# Crystals that contain oxygen: minimum direct gap and effective electron mass

For 15 crystals that contain oxygen, we calculate the minimum direct gap and effective electron mass with MS2, running the calculations in GPAW, and collect the results in the table below.

| crystal | structure | minimum direct gap (eV) | electron mass (mₑ) |
|---|---|---|---|
| LuBO3 | R-3c | 5.76 | 0.5 |
| BAsO4 | I-4 | 5.40 | 0.7 |
| NaCNO | R3m | 4.99 | 0.6 |
| RbSrCO3F | P-6m2 | 4.64 | 0.6 |
| KSrCO3F | P-6m2 | 4.56 | 0.6 |
| SrHfO3 | cubic perovskite | 4.32 | 0.5 |
| HfO2 | fluorite | 4.00 | 0.8 |
| NaSrCO3F | P-6m2 | 3.88 | 0.7 |
| InBO3 | R-3c | 3.73 | 0.4 |
| GeO2 | P3_121 | 3.69 | 0.4 |
| GeO2 | P4_12_12 | 3.66 | 0.4 |
| SiGe2SnO8 | P-1 | 2.22 | 0.3 |
| HfSnO3 | cubic perovskite | 1.74 | 0.2 |
| BaSnO3 | cubic perovskite | 1.71 | 0.2 |
| InAgO2 | R-3m | 1.25 | 0.3 |

Where the effective electron mass is larger, the minimum direct gap tends to be larger too. With an effective electron mass of 0.8 mₑ, HfO2 outranks LuBO3 at 0.5 mₑ. Its minimum direct gap, however, comes out smaller: 4.00 eV for HfO2 against 5.76 eV for LuBO3.

Each step down the group brings a larger value of the minimum direct gap: NaSrCO3F 3.88 eV, KSrCO3F 4.56 eV, RbSrCO3F 4.64 eV. Between InAgO2, at 1.25 eV, and LuBO3, at 5.76 eV, lie the minimum direct gaps of all the other crystals.

Calculations like these say nothing about whether each crystal can be made, and some of the crystals are purely theoretical.